### Films with (010) faces that contain tellurium, with ionisation energy, band gap and mean nearest-neighbour distance

Here are 15 films with (010) faces that contain tellurium. The ionisation energy, band gap and mean nearest-neighbour distance in each row come from PBE calculations run in the unnamed code.

```
crystal,crystal structure,film,ionisation energy (eV),band gap (eV),mean nearest-neighbour distance (Å)
Rb2NiTe2(010),Immm,8.2 Å,3.5,0.626,2.9091
SnPb4Te2S3(010),I4mm,6.2 Å,3.9,0.605,2.8123
SnPbTe2(010),C2/m,9.2 Å,4.5,0.646,3.0268
GeSnSb2Te5(010),Cm,6.2 Å,4.5,0.807,2.8088
Ge2BiSbTe5(010),Cm,6.2 Å,4.6,0.844,2.7929
Ge2SnTe2S(010),Cm,6.3 Å,4.8,0.562,2.6300
Bi2Sb2Te5Se(010),Cm,8.6 Å,5.0,0.921,2.8059
K6Au6Ge3Te4Se8(010),–,"10 Å, Te at the surface",5.0,1.305,2.6571
Pt3Te4Se2(010),Cm,4.0 Å,5.0,0.767,2.4995
ZnCdHgTe3(010),Imm2,6.9 Å,5.1,1.149,2.7401
CdHg4TeSe4(010),Imm2,6.7 Å,5.2,0.597,2.6727
Cd2Hg3Te3Se2(010),Cm,9.2 Å,5.2,0.839,2.7008
Cd5Te4Se(010),R3m,4.6 Å,5.5,1.917,2.7314
MgCd4Te4S(010),Cm,9.1 Å,5.5,1.603,2.6889
Zn4Te2SeS(010),Cm,4.2 Å,5.7,2.479,2.3908
```

Crystals with a larger mean nearest-neighbour distance mostly have a lower ionisation energy. Cd5Te4Se(010) and Pt3Te4Se2(010) go against this. Cd5Te4Se(010) has the larger mean nearest-neighbour distance, 2.7314 Å to 2.4995 Å, while its ionisation energy of 5.5 eV is higher than the 5.0 eV of Pt3Te4Se2(010).

A further exception is ZnCdHgTe3(010) compared with Ge2SnTe2S(010). By mean nearest-neighbour distance, ZnCdHgTe3(010) comes out ahead with 2.7401 Å against 2.6300 Å. Its ionisation energy is nonetheless higher, 5.1 eV against 4.8 eV. SnPb4Te2S3(010) (mean nearest-neighbour distance 2.8123 Å) and Bi2Sb2Te5Se(010) (mean nearest-neighbour distance 2.8059 Å) are nearly level in mean nearest-neighbour distance. In ionisation energy they differ clearly, 3.9 eV against 5.0 eV.